# Calculated Poisson's ratio, transverse speed of sound and volume per atom of crystals that contain lithium

I ran PET-OMat-S calculations in UPET 0.3.1 for 12 crystals that contain lithium, and the table gives the resulting Poisson's ratio, transverse speed of sound and volume per atom. As a caveat, the calculations do not demonstrate that all of these crystals can be produced. Some of them have so far been described only on paper.

```
crystal,Poisson's ratio,transverse speed of sound (km/s),volume per atom (Å³)
Li6VPO8 (Pm),0.249,3.98,10.4
LiSnBO4 (I-4),0.272,3.17,11.5
LiCrS2 (C2/m),0.242,3.40,15.9
Li4Ga4SiGe3 (P-43m),0.233,2.87,17.7
Li2AlGaGe2 (Ima2),0.191,3.51,18.3
Li4AgCl5 (Immm),0.294,2.35,18.3
LiLaCdP2 (Pmmm),0.264,2.48,20.2
LiLaCdAs2 (Pmmm),0.282,2.13,22.2
KLi2Sb (Heusler),0.286,2.00,23.5
SrLi2Ga (R-3m),0.315,1.72,24.6
LiScTe2 (R-3m),0.240,2.12,26.2
CaLi2 (P6_3/mmc),0.365,1.89,27.7
```

Li2AlGaGe2 shows the lowest Poisson's ratio (0.191), and CaLi2 the highest (0.365). The Poisson's ratio and the transverse speed of sound broadly move in opposite directions. Crystals with a higher Poisson's ratio mostly have a lower transverse speed of sound.

An exception is LiSnBO4: its Poisson's ratio (0.272) is higher than that of LiScTe2 (0.240), yet its transverse speed of sound (3.17 km/s) is higher than that of LiScTe2 (2.12 km/s). Likewise, Li6VPO8 has a higher Poisson's ratio than Li4Ga4SiGe3 (0.249 compared with 0.233), while the transverse speed of sound of Li6VPO8, 3.98 km/s, is higher than the 2.87 km/s found for Li4Ga4SiGe3.